### Table: minimum optical phonon frequency and minimum direct gap of crystals that contain gallium

Listed below are the minimum optical phonon frequency and minimum direct gap of 8 crystals that contain gallium, as calculated with PBE in the unnamed plane-wave code.

| crystal | min. optical phonon at Γ (cm⁻¹) | minimum direct gap (eV) |
|---|---|---|
| Ga3AlN4 (Cm) | 144.7 | 2.22 |
| Ga2PN (P-4m2) | 126.2 | 0.42 |
| YGa3N4 (Cm) | 102.8 | 1.53 |
| GaAlP2 (P3m1) | 91.3 | 1.53 |
| Al2GaInP4 (P-4m2) | 70.7 | 1.65 |
| LaGaO3 (R-3c) | 15.7 | 3.47 |
| Ga2MoO6 (P4_2/mnm) | -27.9 | 0.62 |
| YGa2N3 (Immm) | -263.8 | 0.79 |

In this table, the minimum optical phonon frequency and the minimum direct gap show no clear relation. Of all crystals here, YGa2N3 comes out with the lowest minimum optical phonon frequency, -263.8 cm⁻¹. At the other end is Ga3AlN4, with 144.7 cm⁻¹. The table follows the usual convention of printing imaginary phonon frequencies as negative numbers. Any such value means that this form of the structure is not stable.